This table contains 9 point defects in crystals that contain aluminium. Their gap between filled and empty levels, distance to the site's neighbours, maximum atomic spin moment and change in volume per atom were computed with r2SCAN in the unnamed plane-wave code.

| crystal | crystal structure | defect | gap between filled and empty levels (eV) | mean distance to neighbours (Å) | max. spin moment of an atom (μB) | change in volume (%) |
|---|---|---|---|---|---|---|
| YAlO3 | Pnma | Sn-doped, cell of 40 atoms | 0.471 | 2.1484 | 0.242 | 5.044 |
| BaAl2O4 | P6_322 | Zn-doped, cell of 42 atoms | 0.000 | 1.8977 | 0.157 | 0.871 |
| VCr2AlO6 | R3 | Ga-doped, cell of 40 atoms | 0.908 | 1.9908 | 2.457 | 0.790 |
| AlGa4InN6 | Cm | C-doped, cell of 36 atoms | 0.000 | 2.0014 | 0.288 | 0.723 |
| AlAs | zinc blende | Nb-doped, cell of 54 atoms | 0.713 | 2.5498 | 1.315 | 0.698 |
| AlN | wurtzite | Mn-doped, cell of 72 atoms | 0.478 | 1.9655 | 3.297 | 0.365 |
| ScAl2GaN4 | Pm | Zn-doped, cell of 32 atoms | 0.102 | 1.9964 | 0.180 | 0.262 |
| AlCuHg2S4 | I-4 | Au-doped, cell of 40 atoms | 0.000 | 2.5029 | 0.161 | -0.656 |
| AlCd2AgTe4 | Amm2 | 12.5% Fe | 0.408 | 2.6759 | 3.388 | -1.294 |

Nearly equal gap between filled and empty levels (0.471 eV for Sn-doped YAlO3, 0.478 eV for Mn-doped AlN) does not imply similar maximum atomic spin moment here, as the values of 0.242 μB and 3.297 μB show. A general tendency is observed for the gap between filled and empty levels and the maximum atomic spin moment to rise together. An exception is formed by Nb-doped AlAs and AlCd2AgTe4 with 12.5% Fe: Nb-doped AlAs has the larger gap between filled and empty levels (0.713 eV against 0.408 eV), yet its maximum atomic spin moment is smaller (1.315 μB against 3.388 μB).